**Calculated volume per atom and density for elemental crystals**

The table below lists the volume per atom and density of 6 elemental crystals, all calculated with ADP in LAMMPS.

```
crystal  structure  volume per atom (Å³)  density (g/cm³)
Ni             bcc                  10.6             9.18
Cu             hcp                  11.8             8.96
Nb             fcc                  17.3             8.92
Nb             bcc                  17.7             8.70
Cr             bcc                  11.9             7.23
Zr          P6/mmm                  22.7             6.66
```

In this set, Zr has the lowest density, at 6.66 g/cm³, and Ni the highest density, at 9.18 g/cm³. The volume per atom and the density run roughly against each other in this table, in that a larger volume per atom usually comes with a lower density. Comparing Nb (fcc) and Cr shows an exception. The volume per atom is larger for Nb (fcc) (17.3 Å³) than for Cr (11.9 Å³). The density, however, is higher for Nb (fcc) (8.92 g/cm³) than for Cr (7.23 g/cm³). Density is mean atomic mass over volume per atom, so the heavier atoms of Nb (fcc) (92.9 u, compared with 52.0 u for Cr) outweigh its larger volume per atom and make it the denser crystal.